Below are 9 crystals that contain cobalt with their maximum atomic spin moment and Fermi velocity, each calculated in Quantum ESPRESSO 7.5 using LDA. A prior relaxation with PBEsol supplies the structures used here.

```
crystal,structure,max. spin moment of an atom (μB),mean Fermi velocity (×10⁵ m/s)
ScZrMnCo,P4mm,0.87,2.4
Co2NiRu,P4/mmm,1.21,2.7
CoCuAg,Imm2,1.59,2.2
Co3Pd,P4/mmm,1.76,3.1
CoNi2Ru,P-6m2,1.77,2.5
CoPt,WC type,1.92,3.7
Mn2FeCo,P4/mmm,2.03,2.0
Mn2CoGe,F-43m,2.50,1.3
FeCo2Pd,P4/mmm,2.74,3.4
```

The maximum atomic spin moment ranges from 0.87 μB for ScZrMnCo to 2.74 μB for FeCo2Pd. Knowing the maximum atomic spin moment of a crystal here says little about its Fermi velocity.